# Calculated volume per atom, lattice parameter b and formation energy for crystals of space group Pm that contain nitrogen

We calculated the volume per atom, lattice parameter b and formation energy of 15 crystals of space group Pm that contain nitrogen. The method was PBEsol. The program was SIESTA 5.4.2. The results are collected in the table below.

| crystal | volume per atom (Å³) | b (Å) | formation energy (eV/atom) |
|---|---|---|---|
| Ta4NbWCN5 | 11.25 | 2.8874 | -1.31 |
| Ta4Nb2CN5 | 11.36 | 2.8970 | -1.41 |
| NbWCN | 11.46 | 3.0157 | -0.53 |
| Si3Ge3N8 | 11.55 | 3.0092 | -0.80 |
| Al3InN4 | 11.73 | 3.2099 | -1.23 |
| YAl3N4 | 12.19 | 3.2719 | -1.57 |
| SiGe4SnN8 | 12.66 | 3.1204 | -0.31 |
| Ge5SnN8 | 13.12 | 3.1520 | -0.12 |
| Hf2Si2GeSnN8 | 13.70 | 3.1869 | -0.96 |
| MgGaInSnN4 | 13.90 | 3.3872 | -0.46 |
| MgIn2SnN4 | 15.11 | 3.4989 | -0.33 |
| Al2InP2N | 18.42 | 3.7299 | -0.48 |
| GaSbAsN | 19.48 | 3.2230 | 0.08 |
| BaSnC2S2N2Cl2 | 21.11 | 4.3856 | -0.74 |
| Ga2In6As7N | 25.25 | 4.1423 | -0.14 |

There is a tendency in the table. Crystals with a larger lattice parameter b generally show a larger volume per atom. It holds for most crystals, but not necessarily for all. Not every crystal follows this trend. Compare YAl3N4 with Hf2Si2GeSnN8. YAl3N4 has the larger lattice parameter b of the two, 3.2719 Å against 3.1869 Å. Yet its volume per atom is smaller, 12.19 Å³ against 13.70 Å³. The same kind of exception appears with Al3InN4 and SiGe4SnN8. With 3.2099 Å, Al3InN4 has the larger lattice parameter b of the two, since SiGe4SnN8 has 3.1204 Å. Its volume per atom, however, is smaller. It is 11.73 Å³ for Al3InN4 and 12.66 Å³ for SiGe4SnN8.